Calculations with SevenNet-l3i5 in SevenNet 0.13.0 give the maximum zone-centre phonon frequency without LO shift, volume per atom and minimum optical phonon frequency listed below for 9 crystals that contain titanium.

```json
[
  {"crystal": "Ti3Cr3Al2C4 (P-3m1)", "max. phonon at Γ, no LO shift (cm⁻¹)": 663.61, "volume per atom (Å³)": 11.65, "min. optical phonon at Γ (cm⁻¹)": 53.1},
  {"crystal": "TiPd (Pmma)", "max. phonon at Γ, no LO shift (cm⁻¹)": 197.27, "volume per atom (Å³)": 15.80, "min. optical phonon at Γ (cm⁻¹)": 67.8},
  {"crystal": "Ti3SiO4 (Imm2)", "max. phonon at Γ, no LO shift (cm⁻¹)": 556.17, "volume per atom (Å³)": 10.62, "min. optical phonon at Γ (cm⁻¹)": -258.3},
  {"crystal": "BaTiAl2O6 (R32)", "max. phonon at Γ, no LO shift (cm⁻¹)": 779.76, "volume per atom (Å³)": 11.06, "min. optical phonon at Γ (cm⁻¹)": -306.1},
  {"crystal": "La2TiCoS6 (Fm-3m)", "max. phonon at Γ, no LO shift (cm⁻¹)": 434.48, "volume per atom (Å³)": 19.77, "min. optical phonon at Γ (cm⁻¹)": -145.0},
  {"crystal": "TiCoNiSi6 (Imm2)", "max. phonon at Γ, no LO shift (cm⁻¹)": 448.00, "volume per atom (Å³)": 14.04, "min. optical phonon at Γ (cm⁻¹)": 114.3},
  {"crystal": "La2TiGaO6 (R-3)", "max. phonon at Γ, no LO shift (cm⁻¹)": 647.72, "volume per atom (Å³)": 12.33, "min. optical phonon at Γ (cm⁻¹)": -52.6},
  {"crystal": "HfTi2Pb3S9 (Cmmm)", "max. phonon at Γ, no LO shift (cm⁻¹)": 459.41, "volume per atom (Å³)": 23.16, "min. optical phonon at Γ (cm⁻¹)": -107.0},
  {"crystal": "TiNbMo (I4mm)", "max. phonon at Γ, no LO shift (cm⁻¹)": 203.38, "volume per atom (Å³)": 16.65, "min. optical phonon at Γ (cm⁻¹)": 145.1}
]
```

Of all crystals listed, BaTiAl2O6 has the highest maximum zone-centre phonon frequency without LO shift (779.76 cm⁻¹), while TiPd has the lowest (197.27 cm⁻¹). Crystals with a higher maximum zone-centre phonon frequency without LO shift tend to have a smaller volume per atom. An exception is found in HfTi2Pb3S9 and TiPd: although the maximum zone-centre phonon frequency without LO shift of HfTi2Pb3S9 is higher (459.41 cm⁻¹ against 197.27 cm⁻¹), its volume per atom is larger than that of TiPd (23.16 Å³ against 15.80 Å³). For the 3 crystals that contain oxygen, the maximum zone-centre phonon frequency without LO shift averages 661.22 cm⁻¹. The other crystals average 401.03 cm⁻¹.

In the table of phonon frequencies, a negative entry denotes an imaginary frequency. Such a frequency indicates that the structure is not stable in the form considered.